Films that contain nickel: mean nearest-neighbour distance and work function

The table lists mean nearest-neighbour distance and work function for 16 films that contain nickel. All values were calculated at the r2SCAN level with the unnamed plane-wave code.

```
crystal            crystal structure                    film  mean nearest-neighbour distance (Å)  work function (eV)
HfNi2Si2(100)                 I4/mmm                   7.4 Å                               2.3367                4.73
Al2CoNi(001)                    P2_1                  18.3 Å                               2.3688                4.50
MnNi3(311)                Cu3Au type                   4.2 Å                               2.3385                4.49
Al5Ni2Cu5Ag3(100)                  –  8 Å, Ni at the surface                               2.4913                4.34
NiCu2(010)                      Immm                  10.6 Å                               2.4640                4.77
FeNi3(311)                Cu3Au type                   6.3 Å                               2.3808                4.40
FeNi(110)                     P4/mmm                   8.7 Å                               2.4768                4.61
NiPtSiGe(100)                 Pmn2_1                  10.7 Å                               2.3379                4.84
AlNi(11-20)                     R-3m                   5.5 Å                               2.4101                4.33
AlNi3Ge2(001)                      –  9 Å, Al at the surface                               2.3192                4.04
Ni3Sn2(001)                     Pnma                   4.1 Å                               2.4631                4.60
NiRuSiSn(100)                 Pmn2_1                   3.7 Å                               2.3509                4.73
VNi2(100)                       Immm                   6.2 Å                               2.3915                4.41
NiSi(001)                       Pnma                  11.2 Å                               2.2593                4.48
VNi3(100)                     I4/mmm                   7.1 Å                               2.3969                4.80
CoNi2Si6(100)                   Immm                   3.8 Å                               2.2792                4.67
```

The largest work function in the table is that of NiPtSiGe(100) (4.84 eV), the smallest that of AlNi3Ge2(001) (4.04 eV). Work function and mean nearest-neighbour distance show no clear relation in this table. Crystals that contain aluminium (4 entries) have a mean work function of 4.30 eV, the others one of 4.63 eV.